The following table reports calculated values of the effective hole mass and minimum direct gap for 7 crystals that contain sulfur, obtained at the PW91 level in FLEUR MaX-R8.1. The structures had been optimised beforehand with PBE, a different method from that of the present calculations. Unlike the other entries, the mean atomic mass is taken from the formula rather than from the calculations.

```
crystal              hole mass (mₑ)  minimum direct gap (eV)  mean atomic mass (u)
SrLi4S2Br2 (P4/mmm)            0.96                     2.67                 37.70
CdSnSeS (Pmm2)                 0.71                     1.02                 85.54
CdPbSeS (P3m1)                 0.71                     1.44                107.66
Zn3HgS4 (P3m1)                 0.41                     0.77                 65.62
BeCd2SeS2 (P3m1)               0.35                     1.46                 62.82
Cd2TeS (P-4m2)                 0.15                     0.42                 96.12
CaPbS2 (P4/mmm)                0.13                     0.77                 77.85
```

The effective hole mass spans the range from 0.13 mₑ for CaPbS2 to 0.96 mₑ for SrLi4S2Br2. Taken together, the entries show the minimum direct gap growing with the effective hole mass in most cases, so that a larger effective hole mass mostly goes with a larger minimum direct gap. One pair that goes against it is CdSnSeS and BeCd2SeS2. Although CdSnSeS has the larger effective hole mass, 0.71 mₑ compared with 0.35 mₑ, its minimum direct gap of 1.02 eV is smaller than the 1.46 eV of BeCd2SeS2.